### Calculated volume per atom, elastic constant C11, c-axis thermal expansion coefficient at 300 K and elastic constant C13 of crystals of two elements

Using PBEsol as implemented in VASP 6.6.1, the volume per atom, elastic constant C11, c-axis thermal expansion coefficient at 300 K and elastic constant C13 were calculated for 10 crystals of two elements. The results are shown below.

```
crystal,structure,volume per atom (Å³),C11 (GPa),c-axis thermal expansion coefficient at 300 K (×10⁻⁶/K),C13 (GPa)
PtS,P4_2/mmc,18.3,210.58,5.60,140
TaAl3,I4/mmm,15.6,260.06,9.55,59
MgH2,rutile,10.0,68.99,7.42,32
PtPb,NiAs type,21.9,139.30,3.00,78
NbW2,I4/mmm,16.2,472.61,5.09,180
Ag2H,CdI2 type,12.0,171.94,35.81,84
VN,WC type,8.4,668.91,3.60,146
TaNi2,I4/mmm,12.8,292.86,8.96,158
Ca2As,I4/mmm,26.4,74.56,11.34,21
AlH3,R-3c,8.0,88.31,3.69,20
```

The highest elastic constant C11 in the table is that of VN, at 668.91 GPa. At the other end stands MgH2, with 68.99 GPa. Crystals with a higher elastic constant C11 mostly have a higher elastic constant C13 as well. A case that runs against it is TaAl3, whose elastic constant C11 of 260.06 GPa exceeds the 171.94 GPa of Ag2H, while its elastic constant C13 of 59 GPa is lower than the value for Ag2H, 84 GPa. A mean elastic constant C11 of 109.75 GPa is found for the 3 crystals that contain hydrogen, and one of 302.70 GPa for the rest.